**Density and volume per atom for a set of crystals that contain germanium**

For each of 10 crystals that contain germanium, density and volume per atom are given. These were obtained with revTPSS, run in VASP.

```
crystal      structure  density (g/cm³)  volume per atom (Å³)
Mg2GeO4         spinel              4.3                 10.14
Ni6Pt2Si3Ge       P3m1             10.6                 11.72
Ni3Pd3Si2Ge        P-6              9.2                 12.56
ZrTiSi2Ge2        F222              5.9                 15.86
GeO2            P6_222              3.5                 16.32
Ti2PdPtSiGe      P-4m2              8.2                 16.88
Ge7C              P3m1              5.3                 20.40
Ge2SeS          P4/mmm              5.2                 20.55
Ge4Sn3C            R3m              5.7                 23.91
Si2Ge3Sn5           Cm              5.2                 27.50
```

No consistent trend links the density to the volume per atom across these crystals. Densities are obtained by dividing the mean atomic mass (in u) by the volume per atom (in Å³) and multiplying by 1.6605, which gives g/cm³. With almost equal density, 5.3 g/cm³ for Ge7C and 5.2 g/cm³ for Si2Ge3Sn5, the two still differ clearly in volume per atom (20.40 Å³ and 27.50 Å³).

Calculations of this kind do not show whether all of these crystals can be made. Some exist only on paper.